The following table gives calculated values for 15 crystals that contain arsenic: the effective electron mass, volume per atom and band gap, obtained with PBE in VASP.

```
crystal       structure  electron mass (mₑ)  volume per atom (Å³)  band gap (eV)
LaAsO4           Cmc2_1               0.649                 12.92           1.88
Ta2PbAs2O9       I4/mmm               0.479                 12.96           1.82
B5SbAs2P2         I-4m2               0.346                 13.87           0.36
TaNbAs2O10           Pm               0.914                 13.97           1.32
KAs2HO6          P2_1/c               0.556                 14.24           2.70
In2AsPO8             C2               0.462                 14.75           2.28
NbPb2AsO6          Amm2               0.545                 16.27           1.73
Li4Zn4As3P        P-43m               0.065                 17.25           0.75
AlGa7As7P            Cm               0.037                 23.33           0.44
Al5SbAs2P2        I-4m2               0.378                 23.62           0.97
AlGa2As3             R3               0.044                 23.69           0.50
AlGa2In3AsP5         P1               0.075                 23.94           0.71
Al6SbAs4P            R3               0.143                 24.05           1.45
K2CuAs             Cmcm               0.275                 28.82           1.01
Cs3SbAsCl9         P3m1               0.734                 34.26           2.50
```

- There is a general trend in the table. When the band gap is larger, the effective electron mass is in most cases larger as well.
- The trend does not hold for In2AsPO8 and TaNbAs2O10. Although In2AsPO8 has the larger band gap, 2.28 eV compared with 1.32 eV, its effective electron mass of 0.462 mₑ is smaller than that of TaNbAs2O10, 0.914 mₑ.
- With 2.70 eV, the band gap of KAs2HO6 is the largest in the table. The band gap of B5SbAs2P2, 0.36 eV, is the smallest.
- Among the crystals, 3 contain gallium. Their mean band gap is 0.55 eV, while the other crystals have a mean of 1.56 eV.

Not all of these crystals are known to exist outside of calculations, and results of this kind do not decide whether they can be made.